Crystals that contain silicon: mean nearest-neighbour distance, maximum zone-centre phonon frequency without LO shift and shear modulus

We calculated the mean nearest-neighbour distance, maximum zone-centre phonon frequency without LO shift and shear modulus of 9 crystals that contain silicon. The method was SevenNet-0, and the program was SevenNet 0.13.0.

| crystal | structure | mean nearest-neighbour distance (Å) | max. phonon at Γ, no LO shift (cm⁻¹) | shear modulus (GPa) |
|---|---|---|---|---|
| Ni3RuSi2 | P-3m1 | 2.3760 | 367 | 24.7 |
| Ti2TaSi2 | P4/mbm | 2.5145 | 413 | 72.4 |
| Nb2SiS | Imm2 | 2.5649 | 360 | 46.9 |
| ZrCo2Si6 | I4/mmm | 2.3702 | 381 | 46.1 |
| Si3Sb4 | P6_3 | 2.6252 | 347 | 7.9 |
| VW2Si6 | Fmmm | 2.5888 | 372 | 72.5 |
| NbW2Si6 | Fmmm | 2.6244 | 340 | 62.5 |
| TiSi2SnO8 | Immm | 1.8409 | 854 | 127.7 |
| SiO2 | P4_2/mnm | 1.7754 | 964 | 207.7 |

The maximum zone-centre phonon frequency without LO shift generally increases with the shear modulus. This holds for most, though not necessarily all, of the crystals. Compare NbW2Si6 with Ni3RuSi2. The shear modulus is 62.5 GPa for NbW2Si6 and 24.7 GPa for Ni3RuSi2. The maximum zone-centre phonon frequency without LO shift, however, is 340 cm⁻¹ for NbW2Si6 and 367 cm⁻¹ for Ni3RuSi2, so that of NbW2Si6 is lower. Of all crystals listed, SiO2 has the highest shear modulus (207.7 GPa). Si3Sb4 has the lowest shear modulus (7.9 GPa).